### Calculated mean nearest-neighbour distance and formation energy of crystals of four elements

For 9 crystals of four elements, UPET calculations at the PET-OMAD-S level give the mean nearest-neighbour distance and formation energy shown below. Mean atomic masses are fixed by the formulas and need no calculation. Calculations of this kind leave open whether all these crystals can be made. Some of them exist only on paper.

```
crystal       structure  mean atomic mass (u)  mean nearest-neighbour distance (Å)  formation energy (eV/atom)
CdSnBiP             R3m                117.77                               2.6134                        0.03
GeSb2Te2Se2       I-4m2                104.18                               2.8697                       -0.05
ZnHg4Te4Se          R3m                145.71                               2.7144                       -0.19
Al3Ga2BAs6         P3m1                 56.73                               2.3565                       -0.20
GaInTeSe           Fmmm                 97.78                               2.6990                       -0.36
Al10Sb3As2P5         Pm                 46.99                               2.4249                       -0.36
YAlIn2N4           P2/m                 50.19                               2.2062                       -0.59
ScGa2InN4          P3m1                 44.41                               1.9997                       -0.68
ScAlInN3           P3m1                 38.13                               2.1671                       -1.01
```

- The mean nearest-neighbour distance is largest for GeSb2Te2Se2, at 2.8697 Å, and smallest for ScGa2InN4, at 1.9997 Å.
- As mean atomic mass rises, mean nearest-neighbour distance mostly rises too.
- Against this tendency, the mean atomic mass of CdSnBiP exceeds that of GeSb2Te2Se2 (117.77 u against 104.18 u), while its mean nearest-neighbour distance is smaller: 2.6134 Å against 2.8697 Å.